### Crystals of space group R-3 that contain oxygen: elastic constant C33, minimum optical phonon frequency and elastic constant C11

The table lists the elastic constant C33, minimum optical phonon frequency and elastic constant C11 of 20 crystals of space group R-3 that contain oxygen, calculated with SevenNet-l3i5 in SevenNet.

```
crystal,C33 (GPa),min. optical phonon at Γ (cm⁻¹),C11 (GPa)
La2AlBiO6,163.3,105.03,222.39
La2LuAlO6,250.8,65.84,271.04
Ba6Na2BiSbO12,137.9,72.95,135.58
Sc4Ti3O12,195.1,100.82,339.69
Na2Pb6BiSbO12,147.7,30.84,88.10
La2TiPbO6,119.0,62.60,182.95
SnPbBi2O6,97.3,56.60,115.37
ScAlO3,306.3,219.68,336.38
Sr2LaTaO6,172.1,67.60,205.42
La2TiSnO6,121.4,-94.87,189.06
HfZnIn2O6,191.6,94.22,230.44
TaAg2SbO6,255.4,72.73,281.94
CaSc2SnO6,199.1,142.40,238.77
VMnB2O6,150.8,160.70,250.72
Li2NbAsO6,288.8,81.34,301.62
HfZnO3,180.6,90.41,260.93
La2HfPbO6,127.8,68.07,183.54
Sc2SnPbO6,192.1,48.30,204.58
InCuC2O6,101.1,71.92,162.81
Al3InO6,291.6,124.85,375.97
```

- Range of the minimum optical phonon frequency: from -94.87 cm⁻¹ for La2TiSnO6 to 219.68 cm⁻¹ for ScAlO3.
- The elastic constant C11 tends to be higher where the minimum optical phonon frequency is higher.
- An exception: the minimum optical phonon frequency of La2AlBiO6 is higher than that of TaAg2SbO6 (105.03 cm⁻¹ against 72.73 cm⁻¹), but its elastic constant C11 is lower (222.39 GPa against 281.94 GPa).
- For the 3 crystals that contain titanium, the minimum optical phonon frequency averages 22.85 cm⁻¹. For the remaining crystals it averages 92.56 cm⁻¹.
- Similar minimum optical phonon frequency, different elastic constant C11: TaAg2SbO6 has 72.73 cm⁻¹ and 281.94 GPa, InCuC2O6 has 71.92 cm⁻¹ and 162.81 GPa.

Imaginary phonon frequencies appear in the table as negative values. A structure with such a frequency is not stable in the form computed.